For this comparison I took 8 crystals of space group P-4m2 and calculated their maximum zone-centre phonon frequency without LO shift, mean nearest-neighbour distance and density with PET-OMAD-S, using UPET. The mean atomic mass in the table follows from the formula alone, not from any calculation.

```
crystal	mean atomic mass (u)	max. phonon at Γ, no LO shift (cm⁻¹)	mean nearest-neighbour distance (Å)	density (g/cm³)
Al3BAs4	48.93	570.5	2.3418	3.978
Li3MgGa4	40.50	347.8	2.7543	4.151
B2PN	16.65	909.9	1.7306	3.194
B2SbN	39.35	864.4	1.8580	5.603
WSiC2	58.99	798.2	1.9299	8.474
BaNaInP2	67.42	274.9	2.9721	3.279
MgCu2Te2	81.32	254.3	2.6616	5.825
B2AsN	27.64	820.5	1.7755	4.828
```

B2PN has the highest maximum zone-centre phonon frequency without LO shift here (909.9 cm⁻¹), while MgCu2Te2 sits at the other end with 254.3 cm⁻¹. As a rule of thumb, the mean nearest-neighbour distance and the maximum zone-centre phonon frequency without LO shift pull in opposite directions here: where the mean nearest-neighbour distance is larger, the maximum zone-centre phonon frequency without LO shift tends to be lower. Li3MgGa4 and MgCu2Te2 break the pattern. With 2.7543 Å, Li3MgGa4 has the larger mean nearest-neighbour distance (against 2.6616 Å for MgCu2Te2), while its maximum zone-centre phonon frequency without LO shift of 347.8 cm⁻¹ is higher than the 254.3 cm⁻¹ of MgCu2Te2. In the series B2PN 909.9 cm⁻¹, B2AsN 820.5 cm⁻¹, B2SbN 864.4 cm⁻¹, one element goes down its group each time, but the maximum zone-centre phonon frequency without LO shift neither rises nor falls throughout. The 3 crystals that contain nitrogen have a mean maximum zone-centre phonon frequency without LO shift of 864.9 cm⁻¹, the others one of 449.1 cm⁻¹.